**Crystals that contain strontium compared by formation energies**

The formation energies listed here for 10 crystals that contain strontium are calculated values (RPA@r2SCAN, VASP). Structures were relaxed beforehand with r2SCAN. Unlike the other columns, the mean atomic mass is fixed by the formula alone.

| crystal | structure | mean atomic mass (u) | formation energy (eV/atom) |
|---|---|---|---|
| SrSbH | R3m | 70.1 | −0.63 |
| NaSrP | half-Heusler | 47.2 | −0.95 |
| SrZrPI | R3m | 84.2 | −1.20 |
| Ba2SrCaO8 | Immm | 44.2 | −2.08 |
| SrCdO2 | P4/mmm | 58.0 | −2.10 |
| SrCa2O3 | Immm | 36.0 | −2.93 |
| SrMg2O3 | Immm | 30.7 | −2.99 |
| SrMgTi2O6 | Fm-3m | 30.4 | −3.05 |
| SrSiO3 | cubic perovskite | 32.7 | −3.06 |
| SrCa3O4 | Pm-3m | 34.0 | −3.15 |

On the whole, the mean atomic mass is higher for crystals whose formation energy is higher. The tendency fails for SrMg2O3 compared with SrCa3O4. Its formation energy is higher (−2.99 eV/atom against −3.15 eV/atom), but its mean atomic mass is lower (30.7 u against 34.0 u). The formation energy is highest for SrSbH (−0.63 eV/atom) and lowest for SrCa3O4 (−3.15 eV/atom). If the table is split, the 7 crystals that contain oxygen come to a mean formation energy of −2.77 eV/atom, the rest to −0.93 eV/atom.